This table holds calculated ionisation energy, band gap and effective electron mass for 6 sheets that contain bismuth. The method is PBE+D3(BJ), and the program is the unnamed code.

\begin{tabular}{lrrrr}
\hline
crystal & form & ionisation energy (eV) & band gap (eV) & electron mass (mₑ) \\
\hline
BiSbS2I2 & 2 layers & 5.5 & 1.5 & 0.306 \\
BiSbTe3 & 3 layers & 4.7 & 0.4 & 0.088 \\
LuBiS2O & single layer & 4.9 & 0.8 & 0.139 \\
Bi2Se3 & 3 layers & 5.5 & 0.4 & 0.102 \\
CaBiS2F & single layer & 4.9 & 0.8 & 0.111 \\
Bi2Te3 & 2 layers & 5.0 & 0.6 & 0.084 \\
\hline
\end{tabular}

The effective electron mass ranges from 0.084 mₑ for Bi2Te3 up to 0.306 mₑ for BiSbS2I2. Crystals with a larger band gap mostly have a larger effective electron mass too. Compare Bi2Te3 and Bi2Se3. The band gap of Bi2Te3 is larger, 0.6 eV against 0.4 eV, but its effective electron mass is smaller: 0.084 mₑ against 0.102 mₑ. If we group by whether the crystals contain sulfur, the 3 that do average 0.185 mₑ in effective electron mass, and the others 0.091 mₑ.